Calculated net spin moment per atom and degree of spin polarisation near the Fermi level of crystals that contain platinum

For 8 crystals that contain platinum, the net spin moment per atom and degree of spin polarisation near the Fermi level below were calculated with LAK in VASP 6.6.1. A separate method, r2SCAN, was used to relax the structures first. The mean atomic mass follows directly from the formula and is not a calculated value.

| crystal | mean atomic mass (u) | net moment per atom (μB) | degree of spin polarisation (%) |
|---|---|---|---|
| VPt4Ge (P-6m2) | 151 | 0.30 | 48 |
| CoPtMo2 (P3m1) | 111 | 0.39 | 0 |
| Mg2Co3Pt3C2 (P-4m2) | 83 | 0.54 | 25 |
| NiPt2Rh (P3m1) | 138 | 0.78 | 51 |
| CoNiPt2 (P3m1) | 127 | 0.89 | 58 |
| FeNiPt2 (P3m1) | 126 | 1.09 | 64 |
| Co6NiPt (P-6m2) | 76 | 1.51 | 55 |
| Fe3Pt (Cu3Au type) | 91 | 2.35 | 80 |

As a tendency, the net spin moment per atom is larger where the degree of spin polarisation near the Fermi level is higher. An exception: VPt4Ge has a higher degree of spin polarisation near the Fermi level than CoPtMo2 (48 % against 0 %), and still its net spin moment per atom of 0.30 μB is smaller than that of CoPtMo2, 0.39 μB.